# Calculated Poisson's ratio, elastic constant C11 and mean nearest-neighbour distance of crystals of space group P4_2/mnm

I ran PBEsol calculations in Quantum ESPRESSO 7.5 for 9 crystals of space group P4_2/mnm, and the table below gives the Poisson's ratio, elastic constant C11 and mean nearest-neighbour distance that came out of them.

```
crystal  Poisson's ratio  C11 (GPa)  mean nearest-neighbour distance (Å)
CdO               0.4301       92.0                                 2.16
MgS               0.4273       50.6                                 2.43
ZnO               0.3891      151.9                                 1.94
SnO2              0.3000      228.8                                 2.07
TiO2              0.2880      276.9                                 1.94
MgP2O6            0.2621      286.9                                 1.73
MgAs2O6           0.2619      243.3                                 1.86
BeO               0.2427      329.2                                 1.62
SiO2              0.2042      419.2                                 1.77
```

The Poisson's ratio ranges from 0.2042 for SiO2 up to 0.4301 for CdO. The elastic constant C11 tends to move opposite to the Poisson's ratio, in the sense that crystals whose Poisson's ratio is higher mostly have a lower elastic constant C11. An example that does not follow the pattern is CdO, whose Poisson's ratio of 0.4301 exceeds the 0.4273 of MgS, while the elastic constant C11 of CdO (92.0 GPa) is higher than that of MgS (50.6 GPa).